Density of states near the Fermi level, outward shift of the neighbours and defect formation energy calculated for point defects in crystals that contain zinc

Calculated values of the density of states near the Fermi level, outward shift of the neighbours and defect formation energy are reported for 10 point defects in crystals that contain zinc. All calculations were performed with the unnamed code at the r2SCAN level.

```
crystal      crystal structure                                             defect  DOS within 0.4 eV of the Fermi level (states/eV per atom)  mean outward shift of neighbours (Å)  defect formation energy (eV)
ZnSnSbAs                   R3m                       As vacancy, cell of 27 atoms                                                      0.137                                  0.37                           1.5
BaZnSnSb2               Cmc2_1                Sn-on-Zn antisite, cell of 30 atoms                                                      0.211                                  0.20                           1.0
La2MgZn3Al4              P-4m2  Mg-on-Al antisite (site 2 of 3), cell of 30 atoms                                                      0.327                                  0.06                           0.4
ZnNi2Ge                Heusler                       Ge vacancy, cell of 31 atoms                                                      0.519                                  0.06                           1.4
ZnNiCu2                 P4/mmm                Zn-on-Ni antisite, cell of 32 atoms                                                      0.314                                  0.03                           0.3
ZnCuO2                    P3m1  Zn-on-Cu antisite (site 3 of 3), cell of 48 atoms                                                      0.661                                  0.02                          −2.0
MgZn2As2P4               P-42m                As-on-Mg antisite, cell of 36 atoms                                                      0.275                                  0.00                           1.8
LiZn2Ru                Heusler                Ru-on-Li antisite, cell of 32 atoms                                                      0.560                                  0.00                           0.7
MnZnNi6                 P4/mmm                Ni-on-Mn antisite, cell of 32 atoms                                                      0.775                                 −0.03                           0.9
ZnCuS2                   P-4m2                       Zn vacancy, cell of 31 atoms                                                      0.636                                 −0.06                           3.6
```

Among the crystals listed, the As vacancy in ZnSnSbAs exhibits the largest outward shift of the neighbours, at 0.37 Å, while the Zn vacancy in ZnCuS2 exhibits the smallest, at −0.06 Å. As a general tendency, crystals whose outward shift of the neighbours is larger have a lower density of states near the Fermi level. One counterexample is found in the Ge vacancy in ZnNi2Ge, whose outward shift of the neighbours is larger than that of the As-on-Mg antisite in MgZn2As2P4 (0.06 Å against 0.00 Å) while its density of states near the Fermi level is higher (0.519 states/eV per atom against 0.275 states/eV per atom). The defect energies are calculated for neutral defects, with atoms exchanged with the pure elements.